## Results for crystals of space group Pm-3m that contain phosphorus: formation energy, lattice parameter a and bulk modulus

For 11 crystals of space group Pm-3m that contain phosphorus we calculated formation energy, lattice parameter a and bulk modulus with PBEsol, using Quantum ESPRESSO, and collected the results in the table.

| crystal | formation energy (eV/atom) | a (Å) | bulk modulus (GPa) |
|---|---|---|---|
| Ca3PF3 | -2.650 | 5.228 | 51 |
| La4PSe3 | -1.944 | 6.005 | 80 |
| La4P3Se | -1.727 | 5.984 | 80 |
| La4AsP3 | -1.552 | 6.013 | 76 |
| La4As3P | -1.541 | 6.080 | 73 |
| Sc4AsP3 | -1.515 | 5.290 | 101 |
| Sc4As3P | -1.445 | 5.373 | 96 |
| Zr4P3N | -1.318 | 5.093 | 162 |
| Sc4SbP3 | -1.313 | 5.405 | 93 |
| Sc4Sb3P | -1.045 | 5.682 | 78 |
| Mg3GaP | -0.017 | 4.840 | 45 |

For these crystals, the bulk modulus and the lattice parameter a show no evident connection. For the bulk modulus, the two ends of the table are Mg3GaP at 45 GPa and Zr4P3N at 162 GPa.